Calculations with optB88-vdW in CP2K 2026.2 provided the density of states near the Fermi level and work function of 9 films with (110) faces, which are presented in the following table. The crystal structures used in these calculations had previously been relaxed with r2SCAN.

| crystal | crystal structure | film | DOS within 0.2 eV of the Fermi level (states/eV per atom) | work function (eV) |
|---|---|---|---|---|
| TiNbC2(110) | P4/mmm | 8.8 Å | 0.26 | 4.236 |
| ZrTiN2(110) | P4/mmm | 11.0 Å | 0.45 | 2.727 |
| LaIrP(110) | I4_1md | 8.7 Å | 0.53 | 3.735 |
| WMoSi4(110) | P4/mmm | 6.8 Å | 0.62 | 4.535 |
| TaAl5Rh4(110) | P4/mmm | 6.2 Å | 0.66 | 4.838 |
| WMo2(110) | I4/mmm | 8.9 Å | 0.88 | 5.013 |
| NbRh(110) | P4/mmm | 10.0 Å | 1.01 | 4.547 |
| Ir(110) | fcc | 8.1 Å | 1.19 | 5.301 |
| Nb8In(110) | I4/mmm | 6.9 Å | 1.41 | 4.844 |

- The work function ranges from 2.727 eV for ZrTiN2(110) to 5.301 eV for Ir(110).
- For most pairs of crystals in the table, the one with the higher density of states near the Fermi level also has the larger work function.
- ZrTiN2(110) and TiNbC2(110) go against this tendency. ZrTiN2(110) has the higher density of states near the Fermi level of the two (0.45 states/eV per atom against 0.26 states/eV per atom). Yet its work function is smaller: 2.727 eV against 4.236 eV.